**Crystals of space group P4mm that contain phosphorus: density, lattice parameter a and formation energy**

6 crystals of space group P4mm that contain phosphorus, each with its density, lattice parameter a and formation energy. The numbers come from my SevenNet-0 calculations in SevenNet.

| crystal | density (g/cm³) | a (Å) | formation energy (eV/atom) |
|---|---|---|---|
| Fe4BiP | 9.249 | 3.7144 | 0.0154 |
| Fe4SbP | 7.827 | 3.6719 | -0.1832 |
| Fe4AsP | 7.577 | 3.5780 | -0.3175 |
| Ca2LaSiP | 2.826 | 4.7645 | -0.3360 |
| SmB5P | 4.819 | 4.1409 | -0.4008 |
| Li2Fe2AsP | 4.424 | 3.7235 | -0.5797 |

A higher density tends to go with a smaller lattice parameter a, though not in every case. Compare Fe4BiP and Fe4AsP. The density of Fe4BiP is higher (9.249 g/cm³ against 7.577 g/cm³), but its lattice parameter a, 3.7144 Å, is larger than that of Fe4AsP, 3.5780 Å. Fe4AsP 3.5780 Å, Fe4SbP 3.6719 Å, Fe4BiP 3.7144 Å: one element moves down the periodic table, and the lattice parameter a goes up at each step.